For 11 crystals of three elements, maximum atomic spin moment and formation energy were computed at the PBE level using VASP 6.6.1 and are summarized in the table. Unlike the other columns, the mean atomic mass follows from the chemical formula rather than from calculation.

```
crystal,max. spin moment of an atom (μB),mean atomic mass (u),formation energy (eV/atom)
LuZn8Fe4 (Fmm2),2.1,71,-0.08
Fe2Cu19Pd7 (P4mm),2.9,74,-0.08
CrAl4B10 (P6/mmm),1.7,18,-0.09
V2CoC2 (Pnnm),0.0,37,-0.11
FeIr2Sn7 (Fmm2),0.0,127,-0.16
ScMn8Al4 (C2),2.2,46,-0.17
Y10Cd3Fe (P6_3/mmc),0.0,92,-0.20
NbMnAs5 (Pnma),2.8,75,-0.21
Ta4NiC3 (P6_3/mmc),0.0,102,-0.48
ZrCrSi (Pnma),0.0,57,-0.60
MnSO4 (Cmcm),4.5,25,-1.45
```

Mean formation energy: -0.61 eV/atom for the 3 crystals that contain manganese, -0.23 eV/atom for the rest. The data give no consistent trend linking formation energy to maximum atomic spin moment.